Below are the distance to the site's neighbours, change in volume per atom, substitution energy and density of states near the Fermi level of 7 niobium-doped crystals. None of these numbers comes from experiment. They were all calculated in VASP at the PBEsol level.

| crystal | crystal structure | defect | mean distance to neighbours (Å) | change in volume (%) | substitution energy (eV) | DOS within 0.4 eV of the Fermi level (states/eV per atom) |
|---|---|---|---|---|---|---|
| Zr3HfN4 | Cmmm | Nb-doped, cell of 32 atoms | 2.264 | -0.468 | 1.538 | 0.33 |
| ZnCu | CsCl type | Nb-doped, cell of 32 atoms | 2.605 | 1.947 | 1.590 | 0.38 |
| WN | WC type | Nb-doped, cell of 36 atoms | 2.199 | 0.242 | -2.351 | 0.49 |
| IrRuO4 | Cmmm | Nb-doped, cell of 24 atoms | 1.979 | 1.588 | -5.251 | 0.52 |
| RuO2 | P4_2/mnm | Nb-doped, cell of 24 atoms | 1.985 | 2.064 | -4.658 | 0.64 |
| TiTaRu2 | P4/mmm | Nb-doped, cell of 32 atoms | 2.663 | 0.629 | 1.336 | 0.93 |
| ZrV2 | cubic Laves | Nb-doped, cell of 24 atoms | 2.998 | -0.983 | -0.201 | 1.62 |

There is a trend here. As the distance to the site's neighbours goes up, the substitution energy tends to go up too. Expect some exceptions. Not every pair follows the trend. For Nb-doped ZrV2 the distance to the site's neighbours is 2.998 Å and the substitution energy is -0.201 eV. For Nb-doped Zr3HfN4 they are 2.264 Å and 1.538 eV. So Nb-doped ZrV2 has the larger distance to the site's neighbours, but its substitution energy is lower. For Nb-doped ZrV2 the distance to the site's neighbours is 2.998 Å. No crystal in the table goes above that. For Nb-doped IrRuO4 it is 1.979 Å, and none goes below.

The defects are neutral. Their energies are for atoms exchanged with the pure elements.